### Band gap, density and mean nearest-neighbour distance across a set of crystals that contain oxygen

Calculated with LDA in SIESTA, the band gap, density and mean nearest-neighbour distance of 14 crystals that contain oxygen are collected in the table below. From the formula alone follows the mean atomic mass, which is therefore not a calculated quantity.

| crystal | band gap (eV) | mean atomic mass (u) | density (g/cm³) | mean nearest-neighbour distance (Å) |
|---|---|---|---|---|
| CO2 (P6_222) | 6.177 | 15 | 3.1 | 1.385 |
| Si3GeO8 (Cmmm) | 3.795 | 24 | 4.9 | 1.776 |
| Ca4SeO3 (Pm-3m) | 2.514 | 36 | 3.6 | 2.538 |
| V2ZnO6 (C2/m) | 2.056 | 29 | 4.7 | 1.741 |
| Sr2SO (P4/mmm) | 2.008 | 56 | 4.3 | 2.789 |
| Ga2CdO4 (spinel) | 1.844 | 45 | 6.7 | 2.019 |
| SbBrO (P4/nmm) | 1.292 | 73 | 6.4 | 2.539 |
| TaAsO4 (Cmmm) | 0.923 | 53 | 7.5 | 1.988 |
| Mg2Zn4GaIn3O12 (Pm) | 0.914 | 42 | 5.7 | 1.969 |
| WS2O (P4/mmm) | 0.000 | 66 | 5.5 | 2.094 |
| MgCo3O4 (P4/mmm) | 0.000 | 33 | 6.3 | 2.039 |
| TiRuO4 (P-42_1m) | 0.000 | 35 | 5.8 | 1.920 |
| MgCuO2 (P-6m2) | 0.000 | 30 | 4.7 | 1.991 |
| MnAsO3 (R3m) | 0.000 | 36 | 4.9 | 1.896 |

- Of all entries, Sr2SO shows the largest mean nearest-neighbour distance and CO2 the smallest, with 2.789 Å and 1.385 Å respectively.
- Where the mean atomic mass is higher, the mean nearest-neighbour distance is usually larger too.
- Compare Mg2Zn4GaIn3O12 and MgCo3O4. Although the mean atomic mass of Mg2Zn4GaIn3O12 is higher (42 u against 33 u), its mean nearest-neighbour distance (1.969 Å) is smaller than the 2.039 Å of MgCo3O4.